We calculated the maximum atomic spin moment and change in volume per atom for 15 point defects in crystals that contain germanium, using r2SCAN in the unnamed code, and collected the results in the table that follows.

```
crystal    crystal structure                      defect  max. spin moment of an atom (μB)  change in volume (%)
Th2SiGeO8              I-4m2  In-doped, cell of 48 atoms                               0.0                   1.8
Si5GeN8                  I-4                      10% In                               0.1                   4.6
Mg2SiGeO6                 R3  In-doped, cell of 40 atoms                               0.1                   4.3
K2GeAs2                 Ibam  Sn-doped, cell of 30 atoms                               0.2                   2.1
Si2GeO6                   C2                      25% Ga                               0.2                   3.1
Ge3N4                 P6_3/m                    8.33% Ag                               0.6                   1.1
Ge                   diamond  Re-doped, cell of 32 atoms                               0.6                   0.0
SiGeO4                  Cmmm   N-doped, cell of 24 atoms                               0.6                   1.0
GeO2                  rutile   V-doped, cell of 24 atoms                               0.9                   0.7
GeNi2O4               spinel   P-doped, cell of 56 atoms                               1.7                   2.2
MgGeAs2                I-42d  Co-doped, cell of 40 atoms                               2.1                  −0.8
NiPdGe                P4/nmm                      25% Fe                               2.2                   1.4
GeTe                     R3m   V-doped, cell of 32 atoms                               2.7                  −1.1
Fe3Ge                  Fm-3m  Ni-doped, cell of 32 atoms                               2.8                   0.1
MnCo2Ge              Heusler  Cu-doped, cell of 32 atoms                               3.3                   0.6
```

On the whole, the larger the maximum atomic spin moment, the smaller the change in volume per atom, as a rule rather than without fail. An exception is NiPdGe with 25% Fe: its maximum atomic spin moment is larger than that of Re-doped Ge (2.2 μB against 0.6 μB), yet its change in volume per atom is larger (1.4 % against 0.0 %). Another exception shows up when you put Si2GeO6 with 25% Ga next to In-doped Th2SiGeO8. The maximum atomic spin moment of Si2GeO6 with 25% Ga is larger, 0.2 μB to 0.0 μB, while its change in volume per atom is larger, 3.1 % to 1.8 %. Of all the crystals here, the change in volume per atom is largest for Si5GeN8 with 10% In (4.6 %) and smallest for V-doped GeTe (−1.1 %). Of the crystals here, 5 contain silicon. Their mean change in volume per atom is 3.0 %, against 0.6 % for the others.